We have now calculated the gap between filled and empty levels and distance to the site's neighbours for 9 phosphorus-doped crystals, using HSE06 in the unnamed code, and the results are collected in the table.

```
crystal	crystal structure	defect	gap between filled and empty levels (eV)	mean distance to neighbours (Å)
MgWO4	P2/c	P-doped, cell of 24 atoms	1.891	1.725
MgMoO4	C2/m	P-doped, cell of 48 atoms	1.589	2.242
Al4In3As7	R3m	P-doped, cell of 42 atoms	1.481	2.433
Nb2FePtSn2	I-42d	P-doped, cell of 24 atoms	0.000	2.754
HgS	zinc blende	P-doped, cell of 32 atoms	0.000	2.447
Sn3TeSe8	–	P-doped, sheet, cell of 36 atoms	0.000	2.567
GaInTe2	I4/mcm	P-doped, cell of 32 atoms	0.000	2.372
AgInTe2	I-42d	P-doped, cell of 32 atoms	0.000	2.488
Si6Ge3Sn	Imm2	P-doped, cell of 30 atoms	0.000	2.360
```

- The distance to the site's neighbours ranges from 1.725 Å for P-doped MgWO4 up to 2.754 Å for P-doped Nb2FePtSn2.
- On the whole, the distance to the site's neighbours goes down as the gap between filled and empty levels goes up, although some crystals may not fit the trend.
- Compare P-doped Al4In3As7 with P-doped Si6Ge3Sn. The gap between filled and empty levels is larger for P-doped Al4In3As7 (1.481 eV against 0.000 eV), but the distance to the site's neighbours of P-doped Al4In3As7 is larger (2.433 Å against 2.360 Å).
- The mean distance to the site's neighbours is 2.560 Å among the 3 crystals that contain tin and 2.284 Å among those that don't.